Crystals that contain sulfur: band gap and effective hole mass

The table lists 6 crystals that contain sulfur together with their band gap and effective hole mass, as calculated with rev-vdW-DF2 in VASP.

```
crystal    structure  band gap (eV)  hole mass (mₑ)
Ge4Se3S       Cmc2_1          0.770            0.37
WMo3S8         P-6m2          0.843            0.79
WMoSe3S       P2_1/m          0.831            0.94
WMo2Se2S4       P3m1          0.571            0.95
Ge2SbAsS5       P3m1          0.503            1.12
W2Mo2Te7S         Cm          0.576            3.21
```

Of the crystals in the table, WMo3S8 has the largest band gap, at 0.843 eV, and Ge2SbAsS5 the smallest, at 0.503 eV. Where the band gap is larger, the effective hole mass is usually smaller.

The trend does not hold for WMo3S8 compared with Ge4Se3S. With 0.843 eV against 0.770 eV, WMo3S8 has the larger band gap, but its effective hole mass of 0.79 mₑ is larger than that of Ge4Se3S, which is 0.37 mₑ. The band gap barely separates WMo2Se2S4 from W2Mo2Te7S, at 0.571 eV and 0.576 eV, while the effective hole mass does, at 0.95 mₑ and 3.21 mₑ.